For 9 crystals that contain silver, the table gives the minimum direct gap and effective electron mass as calculated with mBJ in VASP. The calculations use structures previously relaxed with HSE06. Mean atomic masses are obtained from the formulas alone and are not results of the calculations.

```
crystal       structure  minimum direct gap (eV)  electron mass (mₑ)  mean atomic mass (u)
Ag2HgSiTe3Se         Cm                    0.740                0.14                 113.3
Ag2HgSiTe3S          Cm                    0.970                0.19                 107.4
MgAg2SnSe4        I-42m                    0.971                0.21                  84.3
Ag2HgSiTe3O          Cm                    1.234                0.21                 105.4
AlAgTe2           I-42d                    2.020                0.18                  97.5
GaCd2AgS4         I-42m                    2.284                0.25                  66.3
LiAl2AgTe4          I-4                    2.642                0.25                  84.9
LiAl2AgSe4          I-4                    3.185                0.26                  60.6
LiAl2AgS4           I-4                    4.064                0.34                  37.1
```

- As a tendency, a smaller effective electron mass is found together with a higher mean atomic mass.
- One exception is Ag2HgSiTe3S, whose mean atomic mass (107.4 u) is higher than that of AlAgTe2 (97.5 u) while its effective electron mass (0.19 mₑ) is larger than that of AlAgTe2 (0.18 mₑ).
- The mean effective electron mass is 0.28 mₑ for the 3 crystals that contain lithium and 0.20 mₑ for the others.
- In the series Ag2HgSiTe3O 0.21 mₑ, Ag2HgSiTe3S 0.19 mₑ, Ag2HgSiTe3Se 0.14 mₑ, one element moves down its group and the effective electron mass decreases at each step.